# Crystals that contain lutetium, calculated volume per atom and formation energy

All values in this table were calculated with MACE-MPA-0, using MACE. It covers the volume per atom and formation energy of 10 crystals that contain lutetium.

| crystal | structure | volume per atom (Å³) | formation energy (eV/atom) |
|---|---|---|---|
| LiLu4AlSe8 | F-43m | 26.63 | -1.609 |
| Lu2S3 | R-3c | 23.70 | -2.067 |
| Lu2Al2SiGe | Imm2 | 19.84 | -0.490 |
| Lu2AlSi2 | Immm | 19.12 | -0.702 |
| LuYO3 | P6_3/mmc | 14.81 | -3.715 |
| Na2LaLuO4 | I-4m2 | 14.77 | -2.902 |
| LuAlBi2O6 | P4/mmm | 13.14 | -2.097 |
| Lu3YO6 | Cm | 12.99 | -3.737 |
| Lu3TaO7 | Cmcm | 12.67 | -3.593 |
| Lu2Ti2O7 | Fd-3m | 11.48 | -3.509 |

As a rule, where the volume per atom was larger, the formation energy was higher too. LiLu4AlSe8 and Lu2Al2SiGe went against this trend. LiLu4AlSe8 had the larger volume per atom of the two (26.63 Å³ against 19.84 Å³), yet its formation energy was lower: -1.609 eV/atom against -0.490 eV/atom. LuAlBi2O6 and Lu3YO6 had nearly the same volume per atom (13.14 Å³ and 12.99 Å³) but clearly different formation energy: -2.097 eV/atom against -3.737 eV/atom.